Crystals that contain iron: maximum atomic spin moments

Calculated maximum atomic spin moments for 15 crystals that contain iron. Method WC, program GPAW. Before the runs, all structures had been relaxed with PBEsol. Mean atomic mass is not a calculated result. It follows from the formula.

```
crystal         structure  mean atomic mass (u)  max. spin moment of an atom (μB)
NaLiFe2Bi2           P4mm                 93.26                              2.41
LaAlFe2O6             R32                 37.36                              2.59
MnFeNi3Pt3          P-4m2                109.01                              3.31
VFeO4                Cmcm                 28.46                              3.77
Cs2NaFeF6           Fm-3m                 45.86                              4.11
Fe6Si3GeSn2         P-6m2                 60.78                              1.06
Fe3RuW2              Ama2                106.05                              1.12
LiFeSe2          I4_1/amd                 55.18                              2.35
TlFe3Te3           P6_3/m                107.82                              2.03
FeCoNiPt               Pm                 92.14                              2.73
Fe3Co2Ni6Pt            Pm                 69.39                              2.67
Fe3Co3Ni3PdPt2         Pm                 84.75                              2.74
Fe5CoNi2B8             Pm                 33.88                              0.99
Mg3FeSi2O8         Pmc2_1                 22.35                              3.46
Fe2Co6NiSi3        I4/mmm                 50.69                              2.67
```

The table gives no clear link between mean atomic mass and maximum atomic spin moment. Averaged over the 3 crystals that contain oxygen, the maximum atomic spin moment is 3.27 μB. Over the rest it is 2.35 μB.